**Films that contain potassium compared by mean nearest-neighbour distance and band gap**

Below are 7 films that contain potassium. For each, the table gives mean nearest-neighbour distance and band gap, calculated with PBE in CP2K.

| crystal | crystal structure | film | mean nearest-neighbour distance (Å) | band gap (eV) |
|---|---|---|---|---|
| K5Br2Cl3(100) | C2/m | 13.3 Å | 3.1004 | 3.687 |
| KLuF4(11-20) | R-3m | 7.8 Å | 2.2363 | 5.943 |
| KAlClF3(100) | – | 7 Å, Cl at the surface | 1.9609 | 5.119 |
| KSn2AsBr2(11-20) | P-6m2 | 4.2 Å | 2.9252 | 1.228 |
| KAlBrF3(100) | – | 7 Å, Br at the surface | 1.9997 | 4.538 |
| KAlF4(100) | – | 7 Å, F at the surface | 1.8656 | 6.362 |
| K2PtBr6(111) | Fm-3m | 6.1 Å | 2.7113 | 1.576 |

At the top of the range is K5Br2Cl3(100), with the largest mean nearest-neighbour distance: 3.1004 Å. At the bottom is KAlF4(100), with 1.8656 Å. In most cases, the mean nearest-neighbour distance is smaller when the band gap is larger. This is a tendency, not a law. Not every crystal fits. K5Br2Cl3(100) has a larger band gap than KSn2AsBr2(11-20) (3.687 eV against 1.228 eV), but a larger mean nearest-neighbour distance (3.1004 Å against 2.9252 Å).